Calculated maximum gap near the Fermi level, maximum shift of a host atom and outward shift of the neighbours of nickel vacancies

The maximum gap near the Fermi level, maximum shift of a host atom and outward shift of the neighbours given here for 6 nickel vacancies are results of r2SCAN calculations run in the unnamed plane-wave code.

```json
[
  {"crystal": "HfNiGe", "crystal structure": "half-Heusler", "defect": "Ni vacancy, cell of 23 atoms", "max. gap near the Fermi level (eV)": 0.23, "max. shift of a host atom (Å)": 0.173, "mean outward shift of neighbours (Å)": -0.1},
  {"crystal": "ZrHf2Ni4Sb4", "crystal structure": "I-42m", "defect": "Ni vacancy, cell of 32 atoms", "max. gap near the Fermi level (eV)": 0.56, "max. shift of a host atom (Å)": 0.149, "mean outward shift of neighbours (Å)": 0.0},
  {"crystal": "MnNiF6", "crystal structure": "R-3", "defect": "Ni vacancy, cell of 31 atoms", "max. gap near the Fermi level (eV)": 2.07, "max. shift of a host atom (Å)": 0.091, "mean outward shift of neighbours (Å)": 0.1},
  {"crystal": "MnNiHO3", "crystal structure": "Cmc2_1", "defect": "Ni vacancy, cell of 23 atoms", "max. gap near the Fermi level (eV)": 0.69, "max. shift of a host atom (Å)": 0.461, "mean outward shift of neighbours (Å)": 0.1},
  {"crystal": "NiWO4", "crystal structure": "P2/c", "defect": "Ni vacancy, cell of 23 atoms", "max. gap near the Fermi level (eV)": 1.37, "max. shift of a host atom (Å)": 0.138, "mean outward shift of neighbours (Å)": 0.1},
  {"crystal": "KNiF3", "crystal structure": "cubic perovskite", "defect": "Ni vacancy, cell of 39 atoms", "max. gap near the Fermi level (eV)": 1.78, "max. shift of a host atom (Å)": 0.193, "mean outward shift of neighbours (Å)": 0.2}
]
```

- Of all entries, the Ni vacancy in MnNiF6 has the largest maximum gap near the Fermi level (2.07 eV) and the Ni vacancy in HfNiGe the smallest maximum gap near the Fermi level (0.23 eV).
- In general, the outward shift of the neighbours is larger where the maximum gap near the Fermi level is larger.
- Compared with the Ni vacancy in KNiF3, the Ni vacancy in MnNiF6 goes against the tendency. Its maximum gap near the Fermi level is larger (2.07 eV against 1.78 eV), but its outward shift of the neighbours is smaller (0.1 Å against 0.2 Å).